The following table contains the calculated distance to the site's neighbours and substitution energy for 14 gallium-doped crystals that contain silicon. All values were obtained with PET-OMat-S in UPET.

| crystal | crystal structure | defect | mean distance to neighbours (Å) | substitution energy (eV) |
|---|---|---|---|---|
| ZrSi2 | Fddd | Ga-doped, cell of 36 atoms | 2.9992 | 0.39 |
| Pt2SiGe | Pmc2_1 | Ga-doped, cell of 32 atoms | 2.7360 | -0.26 |
| ZrTi3Si8 | Amm2 | Ga-doped, cell of 36 atoms | 2.6569 | 0.15 |
| CoNiSi4 | P4/nmm | Ga-doped, cell of 48 atoms | 2.5799 | 0.31 |
| Ni3Si | Cu3Au type | Ga-doped, cell of 32 atoms | 2.5147 | 0.59 |
| Si5Ge7 | P3m1 | Ga-doped, cell of 36 atoms | 2.4577 | 0.20 |
| SiGe2Sn | R3m | Ga-doped, cell of 28 atoms | 2.4571 | -0.23 |
| Si5Ge3 | P3m1 | Ga-doped, cell of 32 atoms | 2.4259 | 0.29 |
| Si3Ge | Pm | Ga-doped, cell of 24 atoms | 2.4101 | 0.38 |
| SiS2 | – | Ga-doped, sheet, cell of 24 atoms | 2.3032 | 0.87 |
| Si3Ge3N8 | Pm | Ga-doped, cell of 28 atoms | 1.8658 | 0.76 |
| Hf2SiSnO8 | I-4m2 | Ga-doped, cell of 48 atoms | 1.8522 | 4.40 |
| SiO2 | P4_12_12 | Ga-doped, cell of 24 atoms | 1.8350 | 5.66 |
| Si2GeO6 | C2 | Ga-doped, cell of 36 atoms | 1.8324 | 1.24 |

Among these crystals, the distance to the site's neighbours reached its maximum of 2.9992 Å for Ga-doped ZrSi2 and its minimum of 1.8324 Å for Ga-doped Si2GeO6. In most cases, a larger distance to the site's neighbours was accompanied by a lower substitution energy. Compared with Ga-doped SiGe2Sn, Ga-doped ZrSi2 had a larger distance to the site's neighbours (2.9992 Å against 2.4571 Å) but a higher substitution energy (0.39 eV against -0.23 eV), contrary to the trend. Although the distance to the site's neighbours of Ga-doped Si3Ge3N8 (1.8658 Å) was close to that of Ga-doped SiO2 (1.8350 Å), the substitution energy differed markedly, at 0.76 eV against 5.66 eV.

Each defect was neutral, and its energy was computed for atoms exchanged with the pure elements.